### Mean nearest-neighbour distance and in-plane Young's modulus for single layers

For 6 single layers we ran PET-MAD-S 1.6 calculations in UPET 0.3.1. The table shows the resulting mean nearest-neighbour distance and in-plane Young's modulus.

| crystal | mean nearest-neighbour distance (Å) | in-plane Young's modulus (N/m) |
|---|---|---|
| Mo3Se2S4 | 2.4347 | 115 |
| Sb2Te3 | 3.0347 | 44 |
| BP | 1.8419 | 142 |
| GeC | 1.8600 | 144 |
| SiGe3C4 | 1.8201 | 149 |
| Sc2Te3 | 2.8862 | 71 |

If you compare pairs of crystals, the one with the larger mean nearest-neighbour distance mostly has the lower in-plane Young's modulus. An example that breaks the pattern: GeC (mean nearest-neighbour distance 1.8600 Å, in-plane Young's modulus 144 N/m) and BP (mean nearest-neighbour distance 1.8419 Å, in-plane Young's modulus 142 N/m). Although the mean nearest-neighbour distance of GeC is larger, its in-plane Young's modulus is higher. The largest mean nearest-neighbour distance in the table belongs to Sb2Te3 (3.0347 Å). The smallest mean nearest-neighbour distance belongs to SiGe3C4 (1.8201 Å).